Data set: crystals that contain barium and their formation energy and density

The formation energy and density of 14 crystals that contain barium are given below. These values come from calculations with PET-OMat-S in UPET 0.3.1.

```
crystal       structure  formation energy (eV/atom)  density (g/cm³)
BaHfTe3            Pnma                     −1.1508            6.660
BaZnTeSe            R3m                     −0.9573            5.495
BaSrPt2AsP        P-3m1                     −1.0122            8.146
Ba2InBi            Amm2                     −0.6693            5.864
BaCu2As2           C2/m                     −0.5089            6.547
BaZrAl4Au4         P4mm                     −0.5266            8.982
BaSrSi4           I-4m2                     −0.3374            3.826
BaCu2As2         I4/mmm                     −0.5077            6.539
BaSnS2           P2_1/c                     −1.3054            4.287
BaCuSnTe4           I-4                     −0.5159            5.818
BaNi2GeAs          C2/m                     −0.5553            6.488
BaAg2Ge2         I4/mmm                     −0.3438            6.995
Ba10As5Br4Cl       R-3m                     −1.6811            4.419
BaHfS3         P6_3/mmc                     −1.7899            5.309
```

Plotting the formation energy against the density would give a scattered picture. In this table the two show no clear connection. Of all the crystals, BaZrAl4Au4 has the highest density, with 8.982 g/cm³. At the other end stands BaSrSi4, with 3.826 g/cm³.